**Table of effective electron mass and minimum direct gap for crystals that contain germanium**

For 11 crystals that contain germanium, the table gives the effective electron mass and minimum direct gap as calculated with r2SCAN in VASP. Before these calculations, the structures were relaxed with PBEsol. The mean atomic mass requires no calculation beyond the formula.

| crystal | electron mass (mₑ) | minimum direct gap (eV) | mean atomic mass (u) |
|---|---|---|---|
| Si3GeSn2 (Imm2) | 0.27 | 0.4 | 65.72 |
| GeSn3O8 (P2/m) | 0.22 | 1.7 | 46.40 |
| MnGeO3 (R-3) | 0.33 | 2.0 | 35.11 |
| SiGeSn2O8 (Cmmm) | 0.25 | 2.2 | 38.84 |
| MgGeO3 (C2/m) | 0.36 | 3.4 | 28.99 |
| SiGeO4 (Cmmm) | 0.36 | 3.8 | 27.45 |
| Li2MgGeO4 (C2/m) | 0.44 | 4.3 | 21.85 |
| SiGe2CN4O2 (P1) | 0.55 | 4.5 | 27.34 |
| GePbB2O6 (R-3) | 0.57 | 4.9 | 39.74 |
| GeC2O6 (C222) | 0.69 | 5.0 | 21.41 |
| KNaGeF6 (F-43m) | 0.68 | 6.9 | 27.63 |

Crystals with a larger effective electron mass mostly have a larger minimum direct gap as well. An exception: Si3GeSn2, with a larger effective electron mass than GeSn3O8 (0.27 mₑ against 0.22 mₑ), has a minimum direct gap of 0.4 eV, which is smaller than the 1.7 eV of GeSn3O8.

The effective electron mass ranges from 0.22 mₑ for GeSn3O8 to 0.69 mₑ for GeC2O6. Mean effective electron mass: 0.25 mₑ for the 3 crystals that contain tin, 0.50 mₑ for the rest.